Substitution energy, change in volume per atom and distance to the site's neighbours for a set of point defects in crystals that contain chlorine

For 12 point defects in crystals that contain chlorine we computed the substitution energy, change in volume per atom and distance to the site's neighbours at the MACE-MPA-0+D3(BJ) level in MACE. The results are given in the following table.

| crystal | crystal structure | defect | substitution energy (eV) | change in volume (%) | mean distance to neighbours (Å) |
|---|---|---|---|---|---|
| Cs2LiYCl6 | Fm-3m | Rb-doped, cell of 40 atoms | 0.2 | −0.6 | 3.66 |
| SrCl2 | fluorite | S-doped, cell of 24 atoms | 3.2 | −0.9 | 2.91 |
| Cs2NaLaCl6 | Fm-3m | K-doped, cell of 40 atoms | 0.2 | 3.5 | 2.84 |
| ZrI2Cl2 | P2/c | Br-doped, cell of 30 atoms | 0.4 | 0.5 | 2.75 |
| MgCdCl4 | C2/m | Li-doped, cell of 36 atoms | −0.9 | −0.7 | 2.58 |
| Al2Se2BrCl | Pmm2 | Te-doped, −1.2% biaxial strain in the (001) plane, cell of 24 atoms | 2.2 | 2.7 | 2.58 |
| Li5CuCl6 | P3m1 | Cd-doped, cell of 36 atoms | 2.9 | −0.3 | 2.56 |
| LiInAsCl | R3m | Se-doped, cell of 28 atoms | 1.2 | −0.1 | 2.49 |
| CuBiSCl2 | Cmcm | Se-doped, cell of 30 atoms | 0.3 | 1.0 | 2.41 |
| ZrCl4 | P2/c | Se-doped, cell of 30 atoms | 2.6 | 0.7 | 2.41 |
| LiCl | rock salt | S-doped, cell of 54 atoms | 3.2 | 2.6 | 2.37 |
| Na3ClO | Pm-3m | Li-doped, cell of 40 atoms | −0.5 | −2.0 | 1.92 |

In this table there is no clear relation between the distance to the site's neighbours and the substitution energy. For Li-doped MgCdCl4 the distance to the site's neighbours is 2.58 Å and for Cd-doped Li5CuCl6 it is 2.56 Å, which is nearly the same. The substitution energies differ clearly, though, at −0.9 eV and 2.9 eV. These are neutral defects, and the energies refer to exchange of atoms with the pure elements.